Consider the following 10 crystals that contain phosphorus. Their band gaps were calculated using VASP 6.6.1 at the HSE03 level, and the results are given in the table. It should be borne in mind that the atomic positions and cell shapes come from a prior relaxation with PBE. The mean atomic mass column is obtained from the formula alone, not from the computed results.

```
crystal            mean atomic mass (u)  band gap (eV)
In4SbAs2P (P-42m)                  95.2           0.00
GaInAsP (Pmc2_1)                   72.6           0.95
Ga3InAs3P (Pmm2)                   72.5           0.85
In2PN (P-4m2)                      68.7           0.00
AlInAsP (Pm)                       61.9           1.41
Ga8AsP7 (F-43m)                    53.1           1.96
Al2SbP (Cm)                        51.7           1.56
GaP (wurtzite)                     50.3           1.90
GaAlP2 (Pmn2_1)                    39.7           2.15
Al3GaB2AsP5 (Cm)                   33.5           1.29
```

Crystals with a higher mean atomic mass tend, on the whole, to have a smaller band gap. Compare Ga8AsP7 with Al3GaB2AsP5. The mean atomic mass of Ga8AsP7 is higher (53.1 u against 33.5 u), while its band gap is larger (1.96 eV against 1.29 eV).